## Computed mean nearest-neighbour distance and in-plane Young's modulus across sheets that contain tungsten

For 8 sheets that contain tungsten, mean nearest-neighbour distance and in-plane Young's modulus were calculated with GPAW 26.7.0 at the r2SCAN level, and the results are collected below.

| crystal | mean nearest-neighbour distance (Å) | in-plane Young's modulus (N/m) |
|---|---|---|
| WTeSe | 2.604 | 107.7 |
| WMoTe4 | 2.722 | 87.0 |
| WMoSe4 | 2.530 | 116.1 |
| WMoS4 | 2.404 | 138.8 |
| WSeS | 2.454 | 136.0 |
| WTe2 | 2.723 | 92.1 |
| WSe2 | 2.534 | 123.2 |
| W2Se3S | 2.470 | 129.7 |

Among these crystals, WTe2 has the largest mean nearest-neighbour distance (2.723 Å) and WMoS4 the smallest (2.404 Å). With some exceptions, the crystals whose in-plane Young's modulus is higher show a smaller mean nearest-neighbour distance. For WTe2 and WMoTe4, things go the other way: WTe2 leads in in-plane Young's modulus with 92.1 N/m against 87.0 N/m, but its mean nearest-neighbour distance is larger, at 2.723 Å compared with 2.722 Å.